## A table of maximum atomic spin moment and maximum gap near the Fermi level for point defects in crystals that contain calcium

For 9 point defects in crystals that contain calcium we list here the maximum atomic spin moment and maximum gap near the Fermi level, which were obtained from calculations with PBE, carried out in CP2K 2026.2. The crystal structures used here had been relaxed beforehand with PBEsol.

```json
[
  {"crystal": "Ca2Ti2MnO8", "crystal structure": "C2/m", "defect": "F interstitial, cell of 27 atoms", "max. spin moment of an atom (μB)": 2.59, "max. gap near the Fermi level (eV)": 1.57},
  {"crystal": "Ca6MnN5", "crystal structure": "P6_3/mcm", "defect": "F interstitial, cell of 25 atoms", "max. spin moment of an atom (μB)": 1.77, "max. gap near the Fermi level (eV)": 0.87},
  {"crystal": "CaF2", "crystal structure": "fluorite", "defect": "O interstitial, cell of 49 atoms", "max. spin moment of an atom (μB)": 1.64, "max. gap near the Fermi level (eV)": 5.00},
  {"crystal": "CaV2O6", "crystal structure": "C2/m", "defect": "H interstitial, cell of 28 atoms", "max. spin moment of an atom (μB)": 0.85, "max. gap near the Fermi level (eV)": 2.45},
  {"crystal": "CaY2Te2Se2", "crystal structure": "P2/m", "defect": "As-doped, cell of 28 atoms", "max. spin moment of an atom (μB)": 0.63, "max. gap near the Fermi level (eV)": 0.31},
  {"crystal": "Ca2NCl", "crystal structure": "R-3m", "defect": "Si-doped, cell of 28 atoms", "max. spin moment of an atom (μB)": 0.62, "max. gap near the Fermi level (eV)": 1.31},
  {"crystal": "CaMgS2", "crystal structure": "R-3m", "defect": "Cu-doped, cell of 28 atoms", "max. spin moment of an atom (μB)": 0.42, "max. gap near the Fermi level (eV)": 2.45},
  {"crystal": "CaIn2O4", "crystal structure": "spinel", "defect": "Ag-doped, cell of 28 atoms", "max. spin moment of an atom (μB)": 0.33, "max. gap near the Fermi level (eV)": 1.25},
  {"crystal": "CaMgO2", "crystal structure": "R-3m", "defect": "Mg vacancy, cell of 27 atoms", "max. spin moment of an atom (μB)": 0.27, "max. gap near the Fermi level (eV)": 4.71}
]
```

The largest maximum gap near the Fermi level in the table belongs to the O interstitial in CaF2 and the smallest to As-doped CaY2Te2Se2, the two values being 5.00 eV and 0.31 eV. In this table the maximum gap near the Fermi level does not follow the maximum atomic spin moment in any evident manner.